Computed electronic permittivity, static permittivity and longitudinal speed of sound of crystals that contain tellurium

We calculated electronic permittivity, static permittivity and longitudinal speed of sound for 7 crystals that contain tellurium. The method was r2SCAN and the program was the unnamed code. The results are collected in the table below.

```
crystal             electronic relative permittivity  static relative permittivity  longitudinal speed of sound (km/s)
Ca2Mg4TeS5 (C2/m)                               5.26                            17                                6.29
ZnTe (zinc blende)                              7.85                            11                                3.86
Zn2AlAgTe4 (I-42m)                              7.81                            10                                3.76
ZnTe (R3m)                                      7.69                            10                                3.84
Zn2TeSe (P-4m2)                                 7.20                            10                                4.12
MgGa2Te2Se2 (C2)                                6.76                            10                                3.55
MgGa2TeSe3 (P1)                                 6.30                             9                                3.68
```

For most crystals here, the static permittivity and the longitudinal speed of sound change in the same direction. A higher static permittivity usually comes with a higher longitudinal speed of sound. ZnTe (zinc blende) and Zn2TeSe go against this tendency. ZnTe (zinc blende) has the higher static permittivity of the two (11 and 10), but its longitudinal speed of sound of 3.86 km/s is lower than that of Zn2TeSe, which is 4.12 km/s. Of all the crystals here, Ca2Mg4TeS5 has the highest longitudinal speed of sound, with 6.29 km/s. The lowest longitudinal speed of sound is found for MgGa2Te2Se2, with 3.55 km/s.